**Formation energy and lattice parameter a in crystals of space group P3m1 that contain tin**

Here we compare 13 crystals of space group P3m1 that contain tin. We calculate their formation energy and lattice parameter a with SCAN, using VASP.

```json
[
  {"crystal": "Si3Sn2C", "formation energy (eV/atom)": 0.40, "a (Å)": 3.8787},
  {"crystal": "Ta3GeSn2", "formation energy (eV/atom)": 0.39, "a (Å)": 4.4234},
  {"crystal": "Si3GeSn2", "formation energy (eV/atom)": 0.19, "a (Å)": 4.0777},
  {"crystal": "GeSn2Pb3", "formation energy (eV/atom)": 0.11, "a (Å)": 4.6443},
  {"crystal": "Si2Ge5Sn", "formation energy (eV/atom)": 0.08, "a (Å)": 4.0342},
  {"crystal": "Ge3Sn", "formation energy (eV/atom)": 0.08, "a (Å)": 4.1624},
  {"crystal": "Ge7Sn", "formation energy (eV/atom)": 0.05, "a (Å)": 4.0924},
  {"crystal": "NiAuPdSn", "formation energy (eV/atom)": -0.08, "a (Å)": 3.9990},
  {"crystal": "InNiAuSn", "formation energy (eV/atom)": -0.27, "a (Å)": 4.1339},
  {"crystal": "SrAlSnH", "formation energy (eV/atom)": -0.54, "a (Å)": 4.4921},
  {"crystal": "La2MgAu2Sn", "formation energy (eV/atom)": -0.90, "a (Å)": 4.6662},
  {"crystal": "Y2MgAu2Sn", "formation energy (eV/atom)": -0.93, "a (Å)": 4.5696},
  {"crystal": "HfSnSO", "formation energy (eV/atom)": -1.56, "a (Å)": 3.2812}
]
```

The lattice parameter a is largest for La2MgAu2Sn and smallest for HfSnSO: 4.6662 Å against 3.2812 Å. We see no clear link between the lattice parameter a and the formation energy here.